Listed below are 11 crystals of space group Pnma that contain oxygen with their minimum direct gaps, as calculated with HSE06@PBE in GPAW. Before these calculations, all structures had been relaxed using PBE. The mean atomic mass was not a calculated result. It followed directly from the chemical formula.

```
crystal	minimum direct gap (eV)	mean atomic mass (u)
NaTaO3	4.40	50.39
KClO3	7.26	24.51
CdSnO3	2.15	55.82
PbZrO3	3.79	69.28
BeAl2O4	7.94	18.14
SrSnO3	3.11	50.87
Ga2SiO5	5.04	30.94
CaCO3	6.93	20.02
SrZrO3	5.64	45.37
Na2O	3.29	20.66
CaSeO3	5.75	33.41
```

BeAl2O4 showed the largest minimum direct gap in the table (7.94 eV), while the smallest minimum direct gap, 2.15 eV, was found for CdSnO3. A higher mean atomic mass mostly went together with a smaller minimum direct gap. Compared with Na2O, SrZrO3 had a higher mean atomic mass, 45.37 u against 20.66 u, but a larger minimum direct gap, 5.64 eV against 3.29 eV, contrary to the tendency.